For each of 10 crystals with the Heusler structure, the table lists the lattice parameter a and density. These are computed values, obtained with PBEsol as implemented in ABINIT.

```
crystal	a (Å)	density (g/cm³)
CsK2Sb	8.540	3.550
Al2CoCu	5.772	6.094
LuPd2Sn	6.618	11.608
Al2CoAg	6.001	6.785
Ta2WMo	6.404	16.232
TaNbMo2	6.392	11.847
VAlFe2	5.643	7.011
Al2CoAu	6.007	9.497
Ta2RuW	6.344	16.824
TaNb2W	6.476	13.467
```

The lattice parameter a ranges from 5.643 Å for VAlFe2 to 8.540 Å for CsK2Sb. For this set of crystals, the lattice parameter a and the density appear to vary independently of each other. The 4 crystals that contain aluminium have a mean lattice parameter a of 5.856 Å. For the others, the mean is 6.796 Å.